Calculated values of maximum zone-centre phonon frequency without LO shift, minimum optical phonon frequency and mean nearest-neighbour distance for 9 crystals of space group P6_3/mmc are collected in the table. All calculations used PET-OMat-S and were run in UPET 0.3.1.

| crystal | max. phonon at Γ, no LO shift (cm⁻¹) | min. optical phonon at Γ (cm⁻¹) | mean nearest-neighbour distance (Å) |
|---|---|---|---|
| SrPtAs | 202 | 48.13 | 2.7791 |
| SrZrTe3 | 223 | −68.32 | 3.0949 |
| BaZrTe3 | 220 | −53.12 | 3.1114 |
| BaAgBi | 115 | 20.89 | 3.1891 |
| YTi2N | 520 | 32.28 | 2.3670 |
| CaZrTe3 | 228 | −133.70 | 3.0786 |
| Mn2Mo | 352 | 101.94 | 2.4451 |
| MnPbO3 | 647 | −99.33 | 2.0993 |
| Li2MgPb | 345 | −66.75 | 2.8615 |

Mn2Mo has the highest minimum optical phonon frequency in the table, at 101.94 cm⁻¹, and CaZrTe3 the lowest, at −133.70 cm⁻¹. Between the maximum zone-centre phonon frequency without LO shift and the minimum optical phonon frequency of these crystals there is no clear connection. Along the series CaZrTe3 −133.70 cm⁻¹, SrZrTe3 −68.32 cm⁻¹, BaZrTe3 −53.12 cm⁻¹, only one element changes, moving down a group, and the minimum optical phonon frequency rises at each step.

Imaginary phonon frequencies are given in the table as negative values. Each one indicates an instability of the structure in its present form.